A table of lattice parameter b and mean nearest-neighbour distance for crystals of space group Ibam

For 9 crystals of space group Ibam, the lattice parameter b and mean nearest-neighbour distance were computed with PET-MAD-S 1.6 in UPET, and the results appear in the table. The column of mean atomic masses derived from the formulas, not from the calculations.

```
crystal     mean atomic mass (u)  b (Å)  mean nearest-neighbour distance (Å)
K2SnAs2                     69.3  13.51                               2.9354
Sr2ZnBi2                   131.7  13.84                               3.0028
Na2CdAu4S4                  97.7   9.98                               2.4652
Ba2ZnSb2                   116.7  14.21                               3.0103
Cs2CdAu4S4                 117.7  11.33                               2.5721
Ba2SI2                     112.1  13.51                               3.1955
Ba2I2O                     108.9  14.11                               2.9607
La2NCl3                     66.4  13.82                               2.6538
Na2SnAs2                    62.9  11.25                               2.7444
```

The largest mean nearest-neighbour distance belonged to Ba2SI2 (3.1955 Å), the smallest to Na2CdAu4S4 (2.4652 Å). Where the mean nearest-neighbour distance was larger, the lattice parameter b was usually larger too. The tendency did not hold for Ba2SI2 and Ba2I2O. Although Ba2SI2 had the larger mean nearest-neighbour distance, 3.1955 Å against 2.9607 Å, its lattice parameter b was smaller (13.51 Å against 14.11 Å).